# Calculated formation energy and density of states near the Fermi level for crystals that contain germanium

We calculated the formation energy and density of states near the Fermi level of 13 crystals that contain germanium with r2SCAN+rVV10, using VASP 6.6.1, and the results are collected in the table.

| crystal | formation energy (eV/atom) | DOS within 0.2 eV of the Fermi level (states/eV per atom) |
|---|---|---|
| V2Si3Ge (Amm2) | -0.3091 | 0.40 |
| MnGeTe3 (R-3) | -0.2701 | 0.37 |
| SiGe (NiAs type) | 0.4495 | 0.34 |
| GeSb2Te4 (R-3m) | 0.0253 | 0.33 |
| ScGaGe2Te5 (P3m1) | -0.4493 | 0.32 |
| HfSi4Ge2C3 (Imm2) | 0.0808 | 0.22 |
| Si4GeC3 (R3m) | 0.0218 | 0.20 |
| GeTe (Cmcm) | -0.0098 | 0.19 |
| GeSnPb2 (P-4m2) | 0.2354 | 0.17 |
| Cd3GeO4 (Cm) | -1.2357 | 0.16 |
| HgGeSe (P3m1) | -0.0758 | 0.15 |
| PtIrGe2 (Pmn2_1) | -0.4689 | 0.14 |
| Ge3Sn (P3m1) | 0.0691 | 0.05 |

The formation energy and the density of states near the Fermi level do not appear to be connected in any evident way here. The 4 crystals that contain tellurium have a mean density of states near the Fermi level of 0.30 states/eV per atom, the others one of 0.20 states/eV per atom.